Calculated surface energy relative to the bulk and H2 and ionisation energy for films that contain silicon

Calculations with r2SCAN in the unnamed code gave surface energy relative to the bulk and H2 and ionisation energy for 7 films that contain silicon, as tabulated below.

```
crystal          crystal structure              film  surface energy against bulk and H2 (J/m²)  ionisation energy (eV)
Si3Sn(010)                    Fmm2  19.3 Å, H-capped                                       0.32                    4.40
SiGe3Sn2(11-20)               P3m1   4.2 Å, H-capped                                       0.29                    5.08
SiGe(110)              zinc blende  15.7 Å, H-capped                                       0.23                    4.54
SiSn(010)                       Cm   8.4 Å, H-capped                                       0.21                    4.70
Si2Sn(101)                I4_1/amd   8.0 Å, H-capped                                       0.20                    4.57
Si2GeSn(11-20)                P3m1   6.1 Å, H-capped                                       0.20                    5.21
SiC(10-10)                  P6_3mc   8.0 Å, H-capped                                      -0.01                    5.21
```

Ionisation energy and surface energy relative to the bulk and H2 tend to move in opposite directions: where ionisation energy is higher, surface energy relative to the bulk and H2 is usually lower. Compare SiGe3Sn2(11-20) and Si2Sn(101): SiGe3Sn2(11-20) has the higher ionisation energy (5.08 eV, 4.57 eV), yet its surface energy relative to the bulk and H2 of 0.29 J/m² is higher than that of Si2Sn(101), 0.20 J/m².